**Crystals of space group I-4m2 and their elastic constant C12 and lattice parameter a**

Here we look at 7 crystals of space group I-4m2. For each one, CHGNet 0.3.0 calculations in the chgnet package gave the elastic constant C12 and lattice parameter a shown in the table.

```
crystal	C12 (GPa)	a (Å)
TiTaO4	121.09	3.9300
Mg2Cd3Te5	32.48	4.6220
HfGeO4	141.40	3.8582
TiVO4	213.14	3.7818
Mg2Cd3S5	42.69	4.1433
TaVO4	132.89	3.9250
Mg2Cd3Se5	39.45	4.3214
```

The highest elastic constant C12 in the table belongs to TiVO4 (213.14 GPa), the lowest to Mg2Cd3Te5 (32.48 GPa). Sorted by lattice parameter a, the crystals stand in exactly the reverse order of that by elastic constant C12. A series in which one element moves down its group shows the elastic constant C12 decreasing at every step: Mg2Cd3S5 42.69 GPa, Mg2Cd3Se5 39.45 GPa, Mg2Cd3Te5 32.48 GPa. The 3 crystals that contain cadmium have a mean elastic constant C12 of 38.21 GPa, the others one of 152.13 GPa.